### Results for crystals of space group P3m1: density of states near the Fermi level and volume per atom

Calculations with rev-vdW-DF2 in VASP yield the density of states near the Fermi level and volume per atom of the 19 crystals of space group P3m1 in the table.

```
crystal	DOS within 0.2 eV of the Fermi level (states/eV per atom)	volume per atom (Å³)
GeSn2Pb3	0.21	37.2
Hf2SnTe2Se4	0.16	26.9
Si5Pb3	0.26	26.6
GaIn2SeS3	0.43	25.2
ScGe2BiSe5	0.22	25.1
TiTaTe2Se2	0.68	24.8
PtMo2Te4Se2	0.46	24.3
WSnTe2S2	0.57	23.6
VMoTe2Se2	0.30	22.6
Ge2Sn2Pb3C3	0.23	22.6
GeSn2C	0.38	21.0
Mo2Se3S	0.38	19.8
Zn3SiSe	0.22	19.8
VPtSe2S2	0.41	19.4
VPbAsN	0.54	18.8
Si3Ge2PbC2	0.17	16.6
Si3Ge2SnC2	0.19	16.1
Si3GePb2C4	0.15	15.1
ZrSi4Ge2C3	0.29	14.3
```

No evident pattern links the density of states near the Fermi level to the volume per atom among these crystals. At the extremes of density of states near the Fermi level stand TiTaTe2Se2 with 0.68 states/eV per atom and Si3GePb2C4 with 0.15 states/eV per atom. For the 8 crystals that contain germanium, the density of states near the Fermi level averages 0.23 states/eV per atom. The remaining crystals average 0.40 states/eV per atom.